Table of effective electron mass and band gap for crystals that contain carbon

For 15 crystals that contain carbon, the effective electron mass and band gap were computed with PBEsol using GPAW, and the results are collected in the following table. All structures were relaxed beforehand with PBE, and these geometries were kept for the present calculations. The column of mean atomic mass is given for reference and follows from the formula alone.

| crystal | structure | electron mass (mₑ) | mean atomic mass (u) | band gap (eV) |
|---|---|---|---|---|
| CaCO3 | R-3c | 1.728 | 20.02 | 4.963 |
| Ti3CO8 | P3m1 | 1.180 | 23.63 | 2.492 |
| SiCO4 | P321 | 0.727 | 17.35 | 5.658 |
| Ca2SiCO6 | R32 | 0.699 | 21.62 | 3.663 |
| Si2SnCO8 | C2 | 0.682 | 26.24 | 2.789 |
| SiCO4 | F-43m | 0.624 | 17.35 | 5.848 |
| CaBe2CS | P3m1 | 0.604 | 20.43 | 1.158 |
| SiCO4 | I-4 | 0.558 | 17.35 | 6.827 |
| ZrSi2C3 | P6_3mc | 0.489 | 30.57 | 0.584 |
| Ge2CSO | Cc | 0.369 | 41.07 | 1.536 |
| SiPbC2 | P-4m2 | 0.327 | 64.83 | 0.914 |
| Rb4AuRhC4 | P-3m1 | 0.303 | 68.98 | 0.627 |
| HfSiC2 | P6_3mc | 0.303 | 57.65 | 0.993 |
| GeSiC2 | P-4m2 | 0.298 | 31.18 | 1.420 |
| Rb4AuIrC4 | P-3m1 | 0.251 | 77.91 | 0.550 |

In general, the effective electron mass is smaller where the mean atomic mass is higher. Compare Ti3CO8 and SiCO4 (I-4): the mean atomic mass is higher for Ti3CO8 (23.63 u against 17.35 u), whereas the effective electron mass of Ti3CO8 is larger (1.180 mₑ against 0.558 mₑ). This does not follow the tendency.